## Crystals of space group C2/m and their calculated lattice parameter c and mean nearest-neighbour distance

The following table summarizes the lattice parameter c and mean nearest-neighbour distance of 9 crystals of space group C2/m, as calculated with VASP 6.6.1 at the PBEsol+U level. The values of the mean atomic mass follow from the formula of each crystal and are not computed quantities.

| crystal | c (Å) | mean nearest-neighbour distance (Å) | mean atomic mass (u) |
|---|---|---|---|
| MgAs2O6 | 6.337 | 1.7408 | 30.02 |
| MgV2O6 | 6.970 | 1.7469 | 24.69 |
| AlGaCu2O4 | 5.058 | 1.8561 | 35.97 |
| ScAlCu2O4 | 5.286 | 1.8580 | 32.88 |
| AlInCu2O4 | 5.416 | 1.8715 | 41.61 |
| MgNb2O6 | 6.668 | 1.8733 | 34.01 |
| MgTa2O6 | 6.667 | 1.8879 | 53.58 |
| CdCu2SnO4 | 5.901 | 1.8996 | 52.78 |
| Mg5ZnO6 | 5.942 | 2.0948 | 23.57 |

No clear relation between the mean atomic mass and the lattice parameter c is apparent in this table. In the series MgV2O6 6.970 Å, MgNb2O6 6.668 Å, MgTa2O6 6.667 Å, only one element changes, moving down a group of the periodic table, and the lattice parameter c decreases at each step. The lattice parameter c ranges from 5.058 Å for AlGaCu2O4 to 6.970 Å for MgV2O6.